## Calculated density, lattice parameter b and band gap for crystals of space group Pm that contain tellurium

CP2K calculations with LDA gave the density, lattice parameter b and band gap of the 13 crystals of space group Pm that contain tellurium set out in the table. Unlike the other columns, the mean atomic mass is not a computed quantity but follows from the formula. LDA usually gives volumes slightly smaller than measured, and so densities slightly too high.

\begin{tabular}{lrrrr}
\hline
crystal & density (g/cm³) & b (Å) & mean atomic mass (u) & band gap (eV) \\
\hline
HgSnTeSe & 8.21 & 4.1184 & 131.5 & 0.000 \\
ScNi6Te2C2 & 7.42 & 3.5681 & 61.5 & 0.000 \\
CdSnTeSe & 6.90 & 4.1988 & 109.4 & 0.000 \\
GaGeSnSb3Te8 & 6.81 & 4.1555 & 117.7 & 0.000 \\
In3SbTe3Se3 & 6.66 & 4.1144 & 108.6 & 0.000 \\
Mo4Te2SeS5 & 6.33 & 3.2399 & 73.2 & 0.196 \\
Sb4Te2Se3S & 6.21 & 4.0770 & 101.1 & 0.155 \\
TiMoTeSe2S & 6.16 & 3.3148 & 76.9 & 0.000 \\
GeSnSb4Te5S3 & 6.09 & 4.0995 & 100.9 & 0.000 \\
ZnSnTeSe & 5.94 & 4.1519 & 97.7 & 0.000 \\
Zn3CdTe4 & 5.90 & 4.3150 & 102.4 & 1.055 \\
MgZn2CdTe4 & 5.35 & 4.3840 & 97.2 & 1.025 \\
Mg2ZnCdTe4 & 4.82 & 4.4587 & 92.1 & 1.421 \\
\hline
\end{tabular}

For density, the extremes are HgSnTeSe at 8.21 g/cm³ and Mg2ZnCdTe4 at 4.82 g/cm³, the former being the highest and the latter the lowest in the set. Where the density is higher, the band gap is mostly smaller, though not in every case. Compare Mo4Te2SeS5 and ZnSnTeSe. Although Mo4Te2SeS5 has the higher density (6.33 g/cm³, with 5.94 g/cm³ for ZnSnTeSe), its band gap is larger, at 0.196 eV against 0.000 eV.